# Minimum optical phonon frequency, density and lattice thermal conductivity at 300 K in a set of crystals that contain antimony

The table below lists the minimum optical phonon frequency, density and lattice thermal conductivity at 300 K of 14 crystals that contain antimony, all calculated with PBEsol in the unnamed plane-wave code.

```
crystal      structure  min. optical phonon at Γ (cm⁻¹)  density (g/cm³)  lattice thermal conductivity at 300 K (W/(m K))
Al6Sb2AsP3        P3m1                             37.6             3.37                                               22
SbO2              C2/c                             82.5             6.65                                                9
Ga5SbAs4          Imm2                             52.2             5.38                                               19
AlGa2SbAs2        P3m1                             45.7             4.91                                               21
Cu3SbSe4         I-42m                             58.6             5.89                                                5
Ga5SbAsP3          R3m                             39.2             4.77                                               18
Al5InSb6          P3m1                             26.9             4.52                                               14
Al3InSb4          Amm2                             34.5             4.66                                               16
Ga3SbAs2         I-4m2                             55.9             5.42                                               19
AlGa2In2Sb5      I-4m2                             35.5             5.38                                               11
Ga5Sb2As3         Imm2                             47.6             5.45                                               16
AlIn3Sb4          P3m1                             27.3             5.37                                                8
GaIn4Sb2P3        Imm2                             29.7             5.19                                                8
Ga3SbP2           P3m1                             48.3             4.78                                               21
```

As a rule, though not a strict one, the crystals with a higher density are also those with a higher minimum optical phonon frequency. The tendency does not always hold. For AlGa2In2Sb5 the density is 5.38 g/cm³, for Ga3SbP2 it is 4.78 g/cm³. The minimum optical phonon frequency of AlGa2In2Sb5 is 35.5 cm⁻¹, which is lower than the 48.3 cm⁻¹ of Ga3SbP2. The mean minimum optical phonon frequency is 30.8 cm⁻¹ for the 5 crystals that contain indium and 52.0 cm⁻¹ for all the others. The minimum optical phonon frequency spans from 26.9 cm⁻¹ for Al5InSb6 up to 82.5 cm⁻¹ for SbO2.

A calculation of this kind does not establish that each crystal can be made, and some of these are known only on paper.